The table below holds the density, formation energy and volume per atom of 12 crystals that contain indium, obtained from PET-MAD-S 1.6 calculations performed in UPET. The mean atomic mass requires no calculation, as the formula determines it.

| crystal | structure | mean atomic mass (u) | density (g/cm³) | formation energy (eV/atom) | volume per atom (Å³) |
|---|---|---|---|---|---|
| InAu | Pm | 156 | 11.8 | -0.17 | 21.935 |
| In3Sn | Fm-3m | 116 | 7.3 | 0.07 | 26.481 |
| In2SbP | P3m1 | 96 | 5.3 | -0.24 | 30.121 |
| GaIn2As2P | Imm2 | 80 | 5.2 | -0.38 | 25.565 |
| In2HgS4 | spinel | 80 | 5.7 | -0.67 | 23.324 |
| AlInAsP | R3m | 62 | 4.2 | -0.48 | 24.289 |
| AlIn3P4 | Pmmm | 62 | 5.0 | 0.14 | 20.371 |
| GaInN2 | Ima2 | 53 | 6.6 | -0.33 | 13.412 |
| InAlN2 | Pna2_1 | 42 | 5.5 | -0.87 | 12.711 |
| Al2InP2N | P3m1 | 41 | 3.6 | -0.39 | 18.615 |
| YSc8Ga2InN12 | C2/m | 36 | 5.3 | -1.62 | 11.445 |
| YInB2N4 | P2/m | 35 | 4.4 | -1.03 | 13.292 |

Crystals with a larger volume per atom tend to have a higher mean atomic mass as well. GaIn2As2P departs from this trend: its volume per atom of 25.565 Å³ exceeds the 21.935 Å³ of InAu, yet its mean atomic mass of 80 u is lower than the 156 u of InAu. For the 5 crystals that contain nitrogen, the volume per atom averages 13.895 Å³, compared with 24.584 Å³ for the rest.